This table collects calculated mean nearest-neighbour distance, density and formation energy for 9 crystals that contain aluminium, obtained with r2SCAN as implemented in the unnamed code. From the formula alone follows the mean atomic mass, so this column is not a calculated result.

```
crystal            mean nearest-neighbour distance (Å)  mean atomic mass (u)  density (g/cm³)  formation energy (eV/atom)
TaAl2 (P6_222)                                   2.709                  78.3             7.83                     -0.0748
AlGaAg2S4 (P3m1)                                 2.428                  55.1             4.91                     -0.6831
Al2CuAg (P2/m)                                   2.677                  56.3             6.28                     -0.0316
TiAlW (P-6m2)                                    2.632                  86.2             9.07                     -0.0731
Al2InAsN2 (P3m1)                                 2.066                  45.3             4.75                     -0.4619
Al2GaInN4 (P3m1)                                 1.926                  36.8             5.15                     -0.9165
Al4Ga3P7 (R3m)                                   2.367                  38.1             3.10                     -0.6505
YSc2AlSi4O14 (C2)                                1.703                  24.6             3.60                     -3.3468
Ti3Al8W (Amm2)                                   2.694                  45.3             4.86                     -0.3624
```

There is a tendency for the formation energy to be higher where the mean atomic mass is higher. One case against the tendency: AlGaAg2S4, with a higher mean atomic mass than Al2InAsN2 (55.1 u against 45.3 u), has a formation energy of -0.6831 eV/atom, which is lower than the -0.4619 eV/atom of Al2InAsN2. At -0.0316 eV/atom, the formation energy of Al2CuAg is the highest in the table, while YSc2AlSi4O14 has the lowest, -3.3468 eV/atom.